The table below lists the minimum optical phonon frequency, formation energy and lattice parameter a of 17 crystals of space group I422, all calculated with PET-OMAD-S in UPET.

| crystal | min. optical phonon at Γ (cm⁻¹) | formation energy (eV/atom) | a (Å) |
|---|---|---|---|
| Al4CuRu | 142 | −0.33 | 5.9140 |
| Al4CuRh | 131 | −0.45 | 5.9514 |
| Al4CuIr | 115 | −0.42 | 5.9799 |
| ZnAl4Cu | 114 | −0.06 | 6.1093 |
| ZnAl4Pd | 93 | −0.29 | 6.1504 |
| Hf4ZnSi | 87 | −0.47 | 6.5950 |
| Al4CuAu | 79 | −0.20 | 6.1398 |
| Ta4BC | 67 | −0.38 | 5.6448 |
| Na4MgCd | 60 | 0.02 | 8.0153 |
| In4CuAg | 59 | −0.02 | 6.7610 |
| KNaAl2Te4 | 51 | −0.70 | 8.3226 |
| PtRhPb4 | 49 | −0.10 | 6.8239 |
| Na4MgAg | 44 | 0.05 | 7.9221 |
| GaIn3Te4 | −38 | −0.22 | 8.1915 |
| NaAgB2Se4 | −43 | −0.22 | 7.2199 |
| GaIn3Se4 | −47 | −0.38 | 7.7965 |
| GaIn3S4 | −59 | −0.41 | 7.5154 |

The formation energy does not follow the lattice parameter a in any recognisable way across this set. The formation energy is highest for Na4MgAg (0.05 eV/atom) and lowest for KNaAl2Te4 (−0.70 eV/atom).

One point about the table is easily missed by newcomers: a negative frequency denotes an imaginary one, and an imaginary frequency means the structure cannot be stable in this form.